## Crystals of space group R3m: mean nearest-neighbour distances

The table lists 11 crystals of space group R3m together with their mean nearest-neighbour distances, as calculated with PBEsol in VASP. We did not calculate the mean atomic mass. It is simply worked out from the formula.

\begin{tabular}{lrr}
\hline
crystal & mean atomic mass (u) & mean nearest-neighbour distance (Å) \\
\hline
ZnCd3Se2S2 & 78.1 & 2.4894 \\
LiMoSO & 37.7 & 2.1342 \\
MgGeAsP & 50.7 & 2.4203 \\
Lu4CoNiPt2Sb4 & 141.2 & 2.6805 \\
CsClO3 & 43.3 & 1.8426 \\
MgIr4O8 & 70.9 & 2.0093 \\
Al2Ga3Sb2As3 & 73.1 & 2.4952 \\
Zr2HfTiS8 & 55.4 & 2.5035 \\
VSiC2 & 25.8 & 1.9013 \\
K4Ta3NbS12 & 58.8 & 2.5031 \\
Mg2Cd4HgSe7 & 89.4 & 2.6105 \\
\hline
\end{tabular}

Lu4CoNiPt2Sb4 comes out on top for mean nearest-neighbour distance with 2.6805 Å, while CsClO3 sits at the bottom with 1.8426 Å. Where the mean atomic mass is higher, the mean nearest-neighbour distance is usually larger too. The trend does not hold for ZnCd3Se2S2 compared with Zr2HfTiS8. With 78.1 u against 55.4 u, ZnCd3Se2S2 has the higher mean atomic mass, but its mean nearest-neighbour distance of 2.4894 Å is smaller than that of Zr2HfTiS8, which is 2.5035 Å. A further exception is MgIr4O8 compared with MgGeAsP. Although the mean atomic mass of MgIr4O8 is higher (70.9 u versus 50.7 u), its mean nearest-neighbour distance is smaller (2.0093 Å versus 2.4203 Å).

As a caveat, this kind of calculation does not show which of these crystals can be made, and some exist only on paper.